# Table of minimum direct gap and lattice parameter a for crystals of space group P4/mmm that contain sulfur

The table below gives the minimum direct gap and lattice parameter a of 8 crystals of space group P4/mmm that contain sulfur, as calculated with PBEsol in Quantum ESPRESSO.

```
crystal,minimum direct gap (eV),a (Å)
Mg2SO,3.12,3.403
BaHfSO2,2.43,4.207
Ca2SO,2.19,3.733
Mg3ZnS4,1.63,3.634
Y8Te3SO8,1.55,3.852
La2ScAlS6,1.11,4.744
BaTiSO2,0.81,4.079
AlPbS2F,0.78,4.787
```

A tendency is apparent: the minimum direct gap is mostly smaller in those crystals where the lattice parameter a is larger. The tendency does not hold for BaHfSO2 and Mg3ZnS4. With a lattice parameter a of 4.207 Å, BaHfSO2 lies above Mg3ZnS4 at 3.634 Å, yet the minimum direct gap of BaHfSO2 is larger, with 2.43 eV against 1.63 eV. Of the crystals in the table, AlPbS2F has the largest lattice parameter a, at 4.787 Å, and Mg2SO the smallest, at 3.403 Å. Of the crystals listed, 5 contain oxygen. Their mean lattice parameter a is 3.855 Å, compared with 4.388 Å for the others. These calculations leave open whether every crystal listed can be synthesised. Several of them exist only on paper.